For 9 crystals of space group I-42m, the volume per atom, maximum zone-centre phonon frequency without LO shift and minimum optical phonon frequency were calculated with SevenNet-l3i5, using SevenNet 0.13.0. The results are given in the table below.

\begin{tabular}{lrrr}
\hline
crystal & volume per atom (Å³) & max. phonon at Γ, no LO shift (cm⁻¹) & min. optical phonon at Γ (cm⁻¹) \\
\hline
NaScRu2O6 & 11.317 & 698.2 & -227.21 \\
La2ZrPbO6 & 17.197 & 636.7 & -269.50 \\
Y2ZrPbO6 & 15.088 & 697.3 & -256.14 \\
Hf3SnO8 & 11.483 & 700.4 & 22.02 \\
SrSn2PbO6 & 13.874 & 697.3 & -94.86 \\
HfSn3Se8 & 26.199 & 212.8 & -35.30 \\
LaLuAl2O6 & 10.576 & 725.9 & -153.54 \\
LaYAl2O6 & 10.773 & 722.3 & -129.55 \\
KLaHf2O6 & 13.828 & 780.7 & -90.09 \\
\hline
\end{tabular}

The maximum zone-centre phonon frequency without LO shift and the volume per atom mostly move in opposite directions. A crystal with a higher maximum zone-centre phonon frequency without LO shift usually has a smaller volume per atom. Comparing KLaHf2O6 with NaScRu2O6 shows an exception. The maximum zone-centre phonon frequency without LO shift of KLaHf2O6 is higher (780.7 cm⁻¹ against 698.2 cm⁻¹), while its volume per atom is larger (13.828 Å³ against 11.317 Å³). Of the crystals in the table, HfSn3Se8 has the largest volume per atom, at 26.199 Å³, and LaLuAl2O6 has the smallest, at 10.576 Å³. For reading the phonon table: a negative frequency is an imaginary one, and its presence means that this form of the structure is not stable. Not all of these crystals are known to be makeable. Some exist only on paper, and calculations of this kind do not settle the question.